Below, maximum zone-centre phonon frequency without LO shift, volume per atom and minimum optical phonon frequency for 9 crystals of space group R-3m. All of it was calculated in MACE 0.3.16 at the MACE-MPA-0 level.

| crystal | max. phonon at Γ, no LO shift (cm⁻¹) | volume per atom (Å³) | min. optical phonon at Γ (cm⁻¹) |
|---|---|---|---|
| Na5AuSb2 | 180 | 27.6 | 36 |
| NiPdSi4 | 320 | 14.9 | -30 |
| EuZnTe2 | 114 | 29.8 | -34 |
| NaLi7O4 | 792 | 13.7 | -80 |
| Sn4C3O | 363 | 14.0 | -138 |
| In2CO | 399 | 14.1 | -146 |
| Co2Cu3O5 | 419 | 9.7 | -162 |
| MgCu4O5 | 464 | 9.6 | -166 |
| FeRuBi2O6 | 551 | 13.5 | -211 |

The largest volume per atom belongs to EuZnTe2, at 29.8 Å³, and the smallest volume per atom to MgCu4O5, at 9.6 Å³. A higher minimum optical phonon frequency usually comes with a larger volume per atom here, with some exceptions. NaLi7O4 breaks this: its minimum optical phonon frequency is higher than that of In2CO, -80 cm⁻¹ against -146 cm⁻¹, yet its volume per atom is smaller, 13.7 Å³ against 14.1 Å³. For the 6 crystals that contain oxygen, the mean volume per atom comes to 12.4 Å³. The others average 24.1 Å³.

When a phonon frequency in the table is negative, read it as imaginary. The structure with that frequency is not stable in this form.